### Table of volume per atom and density for crystals that contain selenium

We consider 10 crystals that contain selenium. Their volume per atom and density were calculated with VASP at the PBE level and are listed below.

| crystal | volume per atom (Å³) | density (g/cm³) |
|---|---|---|
| Na2MoSe4 (P-62m) | 23.67 | 4.59 |
| ZnCd3Se4 (P-43m) | 28.21 | 5.29 |
| RbCd2AsSe (I-4m2) | 35.11 | 4.39 |
| NbSnPb2Se6 (P4/mmm) | 28.84 | 6.33 |
| GeSb2Se4 (I-4m2) | 26.69 | 5.62 |
| Pb4Te2SeS (Pm) | 32.77 | 7.57 |
| SrCrPbBiSe6 (F-43m) | 28.55 | 5.99 |
| GeSnSb2Te4Se (Cm) | 32.77 | 5.77 |
| ZnCd2Se2S (Imm2) | 26.28 | 5.06 |
| Ir3TeSe5 (Cm) | 20.86 | 9.72 |

For this set, the volume per atom and the density appear to be unrelated. Dividing the mean atomic mass, in u, by the volume per atom, in Å³, and multiplying by 1.6605 gives the density in g/cm³. The volume per atom ranges from 20.86 Å³ for Ir3TeSe5 to 35.11 Å³ for RbCd2AsSe.